Table of minimum direct gap and formation energy for crystals of three elements

Here 14 crystals of three elements are listed with minimum direct gap and formation energy. These values were calculated in the unnamed code with r2SCAN.

| crystal | structure | minimum direct gap (eV) | formation energy (eV/atom) |
|---|---|---|---|
| Ca4ClF7 | Pm | 6.65 | −3.952 |
| LuVO4 | I4_1/a | 2.94 | −3.232 |
| ZrSiO4 | C2/m | 4.88 | −3.205 |
| TiSiO4 | P2_1 | 4.58 | −3.093 |
| BaNiF6 | R-3m | 2.22 | −2.777 |
| BaMoO4 | I4_1/a | 4.51 | −2.762 |
| TaAsO4 | Pnna | 3.37 | −2.280 |
| LiInO2 | I4_1/amd | 3.22 | −1.950 |
| MgNiO3 | R-3 | 1.73 | −1.744 |
| Al5InN6 | P31m | 3.61 | −1.356 |
| RbBiO2 | R-3m | 2.00 | −1.323 |
| Sc2GeTe | I-42d | 0.72 | −0.691 |
| In4As3P | Amm2 | 0.28 | −0.383 |
| Si6GeSn | P-42m | 0.32 | 0.081 |

The formation energy ranges from −3.952 eV/atom for Ca4ClF7 to 0.081 eV/atom for Si6GeSn. A higher formation energy mostly goes with a smaller minimum direct gap. This is a tendency, not a strict rule. Compare BaMoO4 with LuVO4. The formation energy of BaMoO4 is higher: −2.762 eV/atom against −3.232 eV/atom. The minimum direct gap of BaMoO4 is larger: 4.51 eV against 2.94 eV.